# Results for films with (10-10) faces: minimum direct gap and ionisation energy

For 9 films with (10-10) faces, the minimum direct gap and ionisation energy were computed at the HSE06 level in VASP 6.6.1 and are listed here. We did not relax the structures again. They had been relaxed earlier with PBE.

```
crystal          crystal structure             film  minimum direct gap (eV)  ionisation energy (eV)
Sc2InN3(10-10)               P-3m1           11.3 Å                    0.943                    4.14
B6As2PN3(10-10)               P31m           13.4 Å                    1.149                    4.54
Si(10-10)                      R-3  8.9 Å, H-capped                    1.779                    5.05
InAs(10-10)               wurtzite           11.3 Å                    1.107                    5.24
PbS(10-10)                  P6_3mc           10.7 Å                    1.356                    5.30
CdS(10-10)                  P6_3mc           10.9 Å                    2.099                    6.35
ZnO(10-10)                wurtzite           11.4 Å                    2.445                    6.94
ScAl3O6(10-10)               P-3m1            8.2 Å                    4.687                    7.36
LiCl(10-10)               wurtzite           13.6 Å                    7.060                    8.49
```

Of the crystals in the table, LiCl(10-10) had the highest ionisation energy (8.49 eV) and Sc2InN3(10-10) the lowest ionisation energy (4.14 eV). There was a general trend in the table for the minimum direct gap to be larger when the ionisation energy was higher. Comparing InAs(10-10) with B6As2PN3(10-10) gave an exception. InAs(10-10) had a higher ionisation energy, 5.24 eV against 4.54 eV, and still a minimum direct gap that was smaller, 1.107 eV against 1.149 eV.